# Longitudinal speed of sound, density and elastic constant C11 across crystals with the rock-salt structure

Using rev-vdW-DF2 as implemented in CP2K, we obtain the longitudinal speed of sound, density and elastic constant C11 of 10 crystals with the rock-salt structure, shown in the table.

| crystal | longitudinal speed of sound (km/s) | density (g/cm³) | C11 (GPa) |
|---|---|---|---|
| KF | 4.79 | 2.53 | 74.0 |
| NaF | 5.54 | 2.78 | 102.5 |
| RbF | 3.57 | 3.81 | 63.5 |
| AlN | 11.59 | 4.05 | 422.9 |
| CaTe | 4.11 | 4.33 | 91.6 |
| BaTe | 3.27 | 5.05 | 75.7 |
| GaN | 7.49 | 7.11 | 323.5 |
| ZrN | 8.04 | 7.20 | 560.1 |
| CdO | 4.97 | 7.90 | 199.2 |
| TaC | 6.64 | 14.56 | 754.1 |

The data show a broad trend in which the density is higher where the elastic constant C11 is higher. NaF departs from this trend: its elastic constant C11 is higher than that of BaTe (102.5 GPa against 75.7 GPa), yet its density is lower (2.78 g/cm³ against 5.05 g/cm³). Along NaF 2.78 g/cm³, KF 2.53 g/cm³, RbF 3.81 g/cm³, one element descends its group, while the density follows no consistent direction. Separating the 3 crystals that contain fluorine from the rest gives mean values of density of 3.04 g/cm³ and 7.17 g/cm³, respectively.